For 7 crystals that contain aluminium, the density and volume per atom were calculated with PBE, using GPAW 26.7.0. The values are given in the table below. The mean atomic mass is determined by the formula alone and does not come from the calculations.

| crystal | density (g/cm³) | mean atomic mass (u) | volume per atom (Å³) |
|---|---|---|---|
| Al5Ga3Au4 (P-43m) | 8.301 | 94.3 | 18.9 |
| AlPb (P4/mmm) | 7.709 | 117.1 | 25.2 |
| AlIn2Sb2As (Pm) | 5.025 | 95.8 | 31.7 |
| AlIn3As4 (P-4m2) | 4.997 | 83.9 | 27.9 |
| AlIn3SbAsP2 (Ima2) | 4.696 | 78.8 | 27.9 |
| Ga3AlAs4 (R3m) | 4.657 | 67.0 | 23.9 |
| Al6As5P (P31m) | 3.398 | 47.3 | 23.1 |

Al5Ga3Au4 is found to have the highest density in the table (8.301 g/cm³), while Al6As5P has the lowest (3.398 g/cm³). For most entries, a higher mean atomic mass is accompanied by a higher density. An exception is found in AlPb and Al5Ga3Au4: AlPb has the higher mean atomic mass of the two (117.1 u against 94.3 u), yet its density is lower than that of Al5Ga3Au4 (7.709 g/cm³ against 8.301 g/cm³). AlPb is the less dense of the two although its atoms are heavier. This is explained by the larger volume per atom of AlPb, 25.2 Å³ against 18.9 Å³ for Al5Ga3Au4. Since density is the mean atomic mass divided by the volume per atom, the larger volume outweighs the larger mass. For Al5Ga3Au4 and AlIn2Sb2As, the mean atomic mass is almost equal (94.3 u and 95.8 u), while the density is clearly not (8.301 g/cm³ and 5.025 g/cm³).